For 15 point defects in crystals that contain niobium we calculated the density of states near the Fermi level and change in volume per atom with PBEsol, using GPAW. The results are collected in the table below.

| crystal | crystal structure | defect | DOS within 0.4 eV of the Fermi level (states/eV per atom) | change in volume (%) |
|---|---|---|---|---|
| ZrNb2 | cubic Laves | 25% Hf | 1.5 | -0.3 |
| Ti2NbCo9 | Cmmm | 5.56% Ni | 1.3 | 0.1 |
| Nb3Ga | Pm-3n | Sb-doped, cell of 32 atoms | 1.2 | 0.9 |
| NbMo2 | CdI2 type | Hf-doped, cell of 27 atoms | 0.9 | 0.6 |
| NbMoC2 | P-3m1 | 11.1% Ta | 0.6 | 0.0 |
| NbS | WC type | 12.5% Ta | 0.6 | -0.1 |
| TaNbSi2 | Pmm2 | 25% As | 0.5 | 3.0 |
| NbWC | P4/nmm | Zr-doped, cell of 24 atoms | 0.4 | 1.1 |
| NbP | WC type | 25% Cr, +1.5% biaxial strain in the (0001) plane | 0.4 | -3.6 |
| NbSi2 | I4/mmm | Ge-doped, cell of 27 atoms | 0.3 | 0.6 |
| NbGeC2 | P3m1 | 8.33% Ta | 0.3 | 0.0 |
| Ta2Nb3N5 | P-6m2 | 20% C | 0.3 | 1.0 |
| NbWSi4 | C2/m | 16.7% Hf, −3% biaxial strain in the (001) plane | 0.3 | 0.6 |
| TaNbP2 | P-6m2 | Mo-doped, cell of 36 atoms | 0.2 | -0.5 |
| YNbB4 | Pmmm | Hf-doped, cell of 24 atoms | 0.1 | 1.2 |

We find no evident correlation between the density of states near the Fermi level and the change in volume per atom across these crystals. The largest change in volume per atom in the table is that of TaNbSi2 with 25% As (3.0 %), and the smallest is that of NbP with 25% Cr (-3.6 %).